## Table of maximum zone-centre phonon frequency without LO shift, density and mean nearest-neighbour distance for crystals that contain titanium

We calculated the maximum zone-centre phonon frequency without LO shift, density and mean nearest-neighbour distance of 18 crystals that contain titanium with CHGNet 0.3.0, using the chgnet package, and collected the results in this table. The mean atomic mass isn't a calculated result. It follows directly from the formula.

```
crystal	max. phonon at Γ, no LO shift (cm⁻¹)	mean atomic mass (u)	density (g/cm³)	mean nearest-neighbour distance (Å)
TiSiO4 (Cmmm)	853.09	23	4.173	1.8324
Sr3HfTi2O9 (P4/mmm)	786.63	45	5.815	2.1433
TiAg2MoO6 (P4/mmm)	733.88	46	6.237	2.0694
Ba2HfTiO6 (P4/mmm)	706.02	60	7.072	2.1961
La2TiFeO6 (P4/mmm)	685.05	48	6.390	2.1269
TiV3O8 (P2/m)	683.61	27	4.369	1.9245
LiTiWO5 (Amm2)	680.44	40	5.462	1.8945
HfTi2NbO8 (C2/m)	614.75	41	5.889	2.0135
Sr2TiMnO6 (P4/mmm)	591.53	37	5.192	2.1000
PbTiO3 (Amm2)	532.70	61	7.720	1.9884
SrTiO3 (P4mm)	532.68	37	4.933	2.0789
Li2TiCoO4 (C2/m)	517.99	23	4.094	2.0306
SrTiO3 (cubic perovskite)	480.78	37	4.967	2.1353
TiSi (rock salt)	455.09	38	3.919	2.5246
TiGe (zinc blende)	258.70	60	3.856	2.5638
TiF2 (fluorite)	222.67	29	4.080	2.2472
TiW (Cmmm)	175.16	116	11.888	2.7314
TiPt3 (Cu3Au type)	140.96	158	17.036	2.7943
```

- There is a general tendency here: the mean atomic mass is mostly higher where the density is higher.
- Compare Sr2TiMnO6 with TiGe. Although the density of Sr2TiMnO6 is higher (5.192 g/cm³ against 3.856 g/cm³), its mean atomic mass is lower, at 37 u against 60 u.
- Although its atoms are heavier, TiGe is less dense than Sr2TiMnO6. This comes down to volume per atom, which is 25.9 Å³ for TiGe and 12.0 Å³ for Sr2TiMnO6. Density is mean atomic mass over volume per atom, and here the difference in volume outweighs the difference in mass.
- The highest density in the table belongs to TiPt3, at 17.036 g/cm³, and the lowest density belongs to TiGe, at 3.856 g/cm³.